The following table gives calculated values for 10 point defects in crystals that contain aluminium: the distance to the site's neighbours and maximum gap near the Fermi level, obtained with PBEsol in VASP 6.6.1.

| crystal | crystal structure | defect | mean distance to neighbours (Å) | max. gap near the Fermi level (eV) |
|---|---|---|---|---|
| LaAlO3 | R-3c | Si-doped, cell of 40 atoms | 1.80 | 3.55 |
| Cs2NaAlCl6 | Fm-3m | Cu-doped, cell of 40 atoms | 2.91 | 3.28 |
| AlGa2N3 | Cm | 8.33% C | 1.96 | 2.06 |
| Ga3AlN4 | Cm | 16.7% Zn | 1.98 | 1.96 |
| Al5InN6 | P3m1 | Mg-doped, cell of 48 atoms | 2.02 | 1.88 |
| Al2Ga4AsP5 | Cm | 8.33% Sn | 2.54 | 0.91 |
| Al3InSb4 | P-43m | Sn-doped, cell of 32 atoms | 2.67 | 0.70 |
| Al2GaIn5N8 | Cm | 10% Ge | 1.93 | 0.53 |
| GaAlP2 | R3m | C-doped, +4.5% biaxial strain in the (0001) plane, cell of 28 atoms | 2.06 | 0.46 |
| AlGa3Sb2As2 | P-4m2 | 16.7% Zn | 2.46 | 0.32 |

No crystal in the table has a maximum gap near the Fermi level above that of Si-doped LaAlO3, which is 3.55 eV, and none has one below that of AlGa3Sb2As2 with 16.7% Zn, which is 0.32 eV. The distance to the site's neighbours does not rise or fall with the maximum gap near the Fermi level in any consistent manner here. The 6 crystals that contain gallium have a mean maximum gap near the Fermi level of 1.04 eV. For the others, the mean is 2.35 eV.